**Point defects in crystals that contain zirconium: distance to the site's neighbours, density of states near the Fermi level, substitution energy and change in volume per atom**

This file covers 9 point defects in crystals that contain zirconium. Their distance to the site's neighbours, density of states near the Fermi level, substitution energy and change in volume per atom are results of calculations with r2SCAN in VASP, not measured values.

<table>
<tr><th>crystal</th><th>crystal structure</th><th>defect</th><th>mean distance to neighbours (Å)</th><th>DOS within 0.4 eV of the Fermi level (states/eV per atom)</th><th>substitution energy (eV)</th><th>change in volume (%)</th></tr>
<tr><td>Zr2HfCN2</td><td>P-3m1</td><td>Si-doped, cell of 24 atoms</td><td>2.4552</td><td>0.29</td><td>3.9</td><td>4.16</td></tr>
<tr><td>ZrTiCN</td><td>R3m</td><td>P-doped, cell of 28 atoms</td><td>2.4267</td><td>0.30</td><td>1.1</td><td>3.52</td></tr>
<tr><td>ZrHfTiN3</td><td>Imm2</td><td>S-doped, cell of 30 atoms</td><td>2.4610</td><td>0.39</td><td>2.3</td><td>3.45</td></tr>
<tr><td>Zr4CN3</td><td>P2/m</td><td>Cl-doped, cell of 32 atoms</td><td>2.5169</td><td>0.23</td><td>3.0</td><td>3.05</td></tr>
<tr><td>ZrHfAl4C5</td><td>R3m</td><td>B-doped, cell of 33 atoms</td><td>2.0742</td><td>0.20</td><td>2.6</td><td>1.38</td></tr>
<tr><td>Zr3TiSi4</td><td>Pm</td><td>Al-doped, cell of 32 atoms</td><td>2.7267</td><td>0.33</td><td>0.7</td><td>0.74</td></tr>
<tr><td>ZrHf3N4</td><td>P4/mmm</td><td>C-doped, cell of 32 atoms</td><td>2.2468</td><td>0.29</td><td>1.4</td><td>0.54</td></tr>
<tr><td>Zr2Hf2C3N</td><td>R-3m</td><td>Mo-doped, cell of 32 atoms</td><td>2.2855</td><td>0.23</td><td>3.3</td><td>-0.90</td></tr>
<tr><td>ZrNiP2</td><td>P4/nmm</td><td>B-doped, cell of 32 atoms</td><td>2.5318</td><td>0.58</td><td>1.6</td><td>-1.33</td></tr>
</table>

B-doped ZrNiP2 shows the highest density of states near the Fermi level in the set, 0.58 states/eV per atom, while B-doped ZrHfAl4C5 shows the lowest, 0.20 states/eV per atom. Across the table, the distance to the site's neighbours mostly rises with the density of states near the Fermi level, though not in every case.

One case that departs from this is P-doped ZrTiCN, whose density of states near the Fermi level of 0.30 states/eV per atom exceeds the 0.23 states/eV per atom of Cl-doped Zr4CN3, while its distance to the site's neighbours of 2.4267 Å is smaller than the 2.5169 Å of Cl-doped Zr4CN3. The 5 crystals that contain carbon have a mean density of states near the Fermi level of 0.25 states/eV per atom, compared with 0.40 states/eV per atom for the others.